Below are calculated values of mean nearest-neighbour distance and band gap for 19 crystals that contain lithium. The calculations used PBEsol in VASP. These results do not settle whether each crystal can be made. Some are purely theoretical.

| crystal | structure | mean nearest-neighbour distance (Å) | band gap (eV) |
|---|---|---|---|
| Li3PO4 | Pmn2_1 | 1.6932 | 5.951 |
| LiSiNO | Pca2_1 | 1.7202 | 5.366 |
| BaLi2MgP2O8 | P-3 | 1.7412 | 5.849 |
| Li6AsPO8 | Pm | 1.7483 | 4.565 |
| LiCu2N2 | I4/mmm | 1.9129 | 0.000 |
| LiPtF6 | R-3 | 1.9177 | 0.000 |
| Li2TaBiO6 | R3 | 1.9759 | 1.606 |
| Li3In2CoO6 | C2/m | 2.0099 | 1.274 |
| Li3Ag2F5 | I4/mmm | 2.0422 | 0.000 |
| LiCuPbN2 | P-4m2 | 2.1818 | 0.000 |
| LiScNCl | R3m | 2.2794 | 3.500 |
| Na2LiSc3N3Cl3 | Cm | 2.3280 | 3.413 |
| LiAl2Cu | P-3m1 | 2.4706 | 0.000 |
| Li11Co2 | I-43m | 2.6475 | 0.000 |
| LiGaTe2 | P-4m2 | 2.6509 | 0.666 |
| Li2Ga2CdSn | R3m | 2.7097 | 0.000 |
| SrLi2Ta2Te7 | I4/mmm | 2.8152 | 0.000 |
| LiAuRh2Pb8 | P422 | 2.9075 | 0.000 |
| LiAgSb2 | P4/nmm | 2.9347 | 0.000 |

The mean nearest-neighbour distance is largest for LiAgSb2, with 2.9347 Å. It is smallest for Li3PO4, with 1.6932 Å. Sorting by band gap roughly sorts by mean nearest-neighbour distance in the opposite direction. The match is not exact. Na2LiSc3N3Cl3 has a larger band gap than LiCu2N2, at 3.413 eV against 0.000 eV. Yet its mean nearest-neighbour distance is larger, at 2.3280 Å against 1.9129 Å.